Summary of Young's modulus, mean nearest-neighbour distance and longitudinal speed of sound in crystals that contain aluminium

This table covers 8 crystals that contain aluminium. Their Young's modulus, mean nearest-neighbour distance and longitudinal speed of sound were calculated in SevenNet 0.13.0 at the SevenNet-0 level.

| crystal | structure | Young's modulus (GPa) | mean nearest-neighbour distance (Å) | longitudinal speed of sound (km/s) |
|---|---|---|---|---|
| AlAu2PbO4 | P-6m2 | 79.4 | 2.0777 | 4.2 |
| V3AlO6 | R3 | 115.2 | 1.9545 | 7.3 |
| NaLiAl2Si4O12 | C2 | 180.8 | 1.7114 | 8.3 |
| La2LuAlO6 | C2/m | 146.9 | 2.0568 | 5.6 |
| Ti6AlSn | P-6m2 | 46.3 | 2.8678 | 5.1 |
| Zr10Al3Sn3 | P-62m | 84.2 | 2.8660 | 4.7 |
| Al5InSbAs4P | Cm | 69.8 | 2.4676 | 5.0 |
| AlB4Sb4N | R3m | 85.7 | 2.0757 | 4.8 |

In this set, the Young's modulus is highest for NaLiAl2Si4O12 (180.8 GPa) and lowest for Ti6AlSn (46.3 GPa). Across the table, mean nearest-neighbour distance and Young's modulus mostly move in opposite directions, a larger mean nearest-neighbour distance usually meaning a lower Young's modulus. Compare La2LuAlO6 and V3AlO6: La2LuAlO6 has the larger mean nearest-neighbour distance, 2.0568 Å against 1.9545 Å, yet its Young's modulus of 146.9 GPa is higher than the 115.2 GPa found for V3AlO6.